# Table of surface energy and mean nearest-neighbour distance for films that contain tantalum

Below are calculated values of the surface energy and mean nearest-neighbour distance for 10 films that contain tantalum. The method is CHGNet 0.3.0, and the program is the chgnet package.

```
crystal        crystal structure    film  surface energy (J/m²)  mean nearest-neighbour distance (Å)
LiTaO3(11-20)                R3c   5.1 Å                   0.82                                 1.88
NaTaO3(100)                 Cmcm  10.8 Å                   0.31                                 1.98
HfTaN2(11-20)              P-6m2   7.5 Å                   1.09                                 2.14
TaAlO4(001)                 P2/c   7.3 Å                   1.12                                 1.87
TaVO5(010)                P2_1/m   9.3 Å                   0.44                                 1.80
Ta2N(10-10)                P-31m   9.1 Å                   1.62                                 2.12
Ta2O5(010)                  Cmmm   6.5 Å                   0.50                                 1.94
TaVCdO6(010)                  Cm   7.4 Å                   0.47                                 1.85
TaTe4(110)                P4/mcc   9.2 Å                   0.01                                 2.85
TiTaCoRu(110)               P4mm   4.3 Å                   1.23                                 2.46
```

No clear link between the surface energy and the mean nearest-neighbour distance can be seen here.